Calculated mean nearest-neighbour distance, band gap, effective electron mass and effective hole mass for sheets that contain platinum

For 6 sheets that contain platinum, mean nearest-neighbour distance, band gap, effective electron mass and effective hole mass were computed using PBE in VASP, and the results are collected below.

```
crystal        mean nearest-neighbour distance (Å)  band gap (eV)  electron mass (mₑ)  hole mass (mₑ)
HfPtSe3S                                    2.5270           0.56                0.51             0.3
ZrPtSe3S                                    2.5335           0.56                0.60             0.3
Zr2PtSe2S4                                  2.4857           1.10                0.66             0.5
PdPtTe2Se2                                  2.5141           1.25                0.76             0.8
ZrPt2Se2S4                                  2.4439           1.15                0.78             1.4
Pd2Pt2TeSe4S3                               2.3449           1.31                1.33             1.1
```

Sorting by effective electron mass puts the crystals roughly, but not strictly, in order of rising band gap. ZrPt2Se2S4 and PdPtTe2Se2 go against this: ZrPt2Se2S4 has the larger effective electron mass (0.78 mₑ against 0.76 mₑ), yet its band gap is smaller, 1.15 eV against 1.25 eV.